Calculations with HSE06 in the unnamed code gave the distance to the site's neighbours and change in volume per atom of 12 point defects in crystals that contain oxygen, which are listed in the table.

| crystal | crystal structure | defect | mean distance to neighbours (Å) | change in volume (%) |
|---|---|---|---|---|
| CdO | rock salt | 6.25% As | 2.568 | 4.6 |
| CaWO4 | I4_1/a | 12.5% Bi | 2.462 | 0.4 |
| PbTiO3 | P2_1/m | Sn-doped, cell of 30 atoms | 2.419 | −1.1 |
| Li2O | antifluorite | K-doped, cell of 48 atoms | 2.335 | 6.5 |
| BaTiO3 | Amm2 | 12.5% Zr | 2.094 | 1.5 |
| Ti2O | CdI2 type | 5.56% N | 2.087 | 0.0 |
| Ta2O5 | Cmmm | 12.5% Sn | 2.047 | 1.1 |
| SrTiO3 | I4/mcm | Li-doped, cell of 40 atoms | 2.046 | 1.1 |
| MgCu2O3 | Pmmn | 8.33% C | 2.034 | 2.7 |
| Al2O3 | R-3c | Ru-doped, cell of 70 atoms | 2.017 | 1.1 |
| LiNbO3 | R3c | 25% Si | 1.799 | 0.1 |
| CaCu2O3 | Pmmn | 4.17% H | 1.598 | 0.5 |

Of all entries, CdO with 6.25% As had the largest distance to the site's neighbours, at 2.568 Å, and CaCu2O3 with 4.17% H the smallest, at 1.598 Å. The change in volume per atom and the distance to the site's neighbours showed no clear relation in this table.